## Table of shear modulus, longitudinal speed of sound and transverse speed of sound for crystals of space group Amm2

Here we collect calculated shear modulus, longitudinal speed of sound and transverse speed of sound for 7 crystals of space group Amm2. The calculations used PET-OMAD-S and were run in UPET 0.3.1.

| crystal | shear modulus (GPa) | longitudinal speed of sound (km/s) | transverse speed of sound (km/s) |
|---|---|---|---|
| La2AlSi | 21.5 | 4.10 | 2.0 |
| NbWSi2Ge2 | 130.1 | 6.21 | 3.8 |
| BaBC7 | 82.7 | 8.44 | 5.0 |
| V2Si3Ge | 120.7 | 7.70 | 4.7 |
| Sr2CaV2O7 | 82.2 | 7.32 | 4.0 |
| Al2Ga2Sb3P | 28.6 | 4.51 | 2.5 |
| Mg4TeSe2S | 11.8 | 4.30 | 1.9 |

The transverse speed of sound and the longitudinal speed of sound tend to go together in this table: a higher transverse speed of sound usually comes with a higher longitudinal speed of sound. Compare La2AlSi with Mg4TeSe2S. Although La2AlSi has the higher transverse speed of sound (2.0 km/s versus 1.9 km/s), its longitudinal speed of sound of 4.10 km/s is lower than the 4.30 km/s of Mg4TeSe2S. Of all the crystals listed, BaBC7 has the highest longitudinal speed of sound, at 8.44 km/s. The lowest value belongs to La2AlSi, at 4.10 km/s.